## Table of longitudinal speed of sound, Young's modulus and mean nearest-neighbour distance for crystals of space group Pmn2_1

We computed the longitudinal speed of sound, Young's modulus and mean nearest-neighbour distance of 16 crystals of space group Pmn2_1 with SevenNet-0 in SevenNet. The values are listed below. Unlike the other columns, the mean atomic mass does not come from the calculations but simply from the formula.

\begin{tabular}{lrrrr}
\hline
crystal & mean atomic mass (u) & longitudinal speed of sound (km/s) & Young's modulus (GPa) & mean nearest-neighbour distance (Å) \\
\hline
Tl2Ag2AsCl & 122.48 & 2.1 & 14.3 & 2.6774 \\
Mg2TeSe & 63.80 & 4.0 & 36.6 & 2.6571 \\
AlCuTe2 & 86.43 & 3.7 & 42.3 & 2.5828 \\
ZnCd2TeSeS & 88.14 & 3.5 & 37.7 & 2.5742 \\
Zn2TeSe & 84.33 & 3.6 & 43.8 & 2.5435 \\
Ti2Pt2SiGe & 97.77 & 4.2 & 58.9 & 2.5309 \\
PtIrGe2 & 133.14 & 3.6 & 77.4 & 2.5106 \\
Mo2AsP & 74.45 & 5.5 & 127.7 & 2.4938 \\
NiRuSi2 & 53.98 & 5.9 & 144.3 & 2.4041 \\
AlCuSe2 & 62.12 & 4.3 & 54.7 & 2.3711 \\
CoIrSi2 & 76.83 & 5.0 & 140.4 & 2.3579 \\
ScInN2 & 46.95 & 6.1 & 122.9 & 2.1273 \\
HfNF & 70.50 & 4.9 & 136.1 & 2.1178 \\
TaNbO4 & 56.31 & 6.1 & 181.7 & 2.0037 \\
CdCu2SiO4 & 41.45 & 4.8 & 66.0 & 1.8122 \\
NbHN & 35.97 & 6.3 & 151.1 & 1.8055 \\
\hline
\end{tabular}

The longitudinal speed of sound ranges from 2.1 km/s for Tl2Ag2AsCl to 6.3 km/s for NbHN. Looking down the table, one sees that the longitudinal speed of sound mostly follows the Young's modulus: crystals with a higher Young's modulus usually have a higher longitudinal speed of sound. PtIrGe2 is an exception to this trend: its Young's modulus is higher than that of AlCuSe2 (77.4 GPa against 54.7 GPa), yet its longitudinal speed of sound is lower (3.6 km/s against 4.3 km/s). The 3 crystals that contain nitrogen have a mean longitudinal speed of sound of 5.8 km/s, compared with 4.3 km/s for the remaining crystals.

Calculations of this kind do not show whether all of these crystals can be made, and some of them exist only on paper.